# Table: band gap, electron affinity and ionisation energy for films with (110) faces

What follows are 9 films with (110) faces with their band gap, electron affinity and ionisation energy. Every value comes from our own r2SCAN calculations in VASP 6.6.1. We did not relax the structures again here. They come from an earlier relaxation with PBEsol.

| crystal | crystal structure | film | band gap (eV) | electron affinity (eV) | ionisation energy (eV) |
|---|---|---|---|---|---|
| CaHF(110) | half-Heusler | 11.5 Å | 4.6 | 0.53 | 5.092 |
| ZrHfO4(110) | I4_1/a | 7.1 Å | 4.1 | 2.02 | 6.082 |
| BeSe(110) | zinc blende | 10.9 Å | 2.8 | 3.41 | 6.253 |
| C(110) | diamond | 20.1 Å, H-capped | 2.4 | 0.60 | 2.974 |
| ScAlN2(110) | P4/mmm | 6.4 Å | 1.7 | 1.97 | 3.705 |
| AlN(110) | rock salt | 22.9 Å | 1.6 | 3.11 | 4.710 |
| GaSb(110) | zinc blende | 4.3 Å | 1.1 | 3.86 | 4.998 |
| YScN2(110) | P4/mmm | 11.7 Å | 0.4 | 2.91 | 3.297 |
| NiS2(110) | Pa-3 | 3.9 Å | 0.2 | 5.39 | 5.577 |

The band gap and the electron affinity mostly move in opposite directions here, with a few crystals out of step. An exception to watch for is ZrHfO4(110). Its band gap of 4.1 eV is above the 2.4 eV of C(110), and still its electron affinity (2.02 eV) is larger than that of C(110) (0.60 eV). A further exception comes from comparing BeSe(110) with ScAlN2(110). For band gap, BeSe(110) reaches 2.8 eV and ScAlN2(110) reaches 1.7 eV, so the band gap of BeSe(110) is larger. Even so, the electron affinity of BeSe(110) (3.41 eV) is larger than that of ScAlN2(110) (1.97 eV). Split the table in two: the 3 crystals that contain nitrogen average 1.2 eV in band gap, and the rest average 2.5 eV.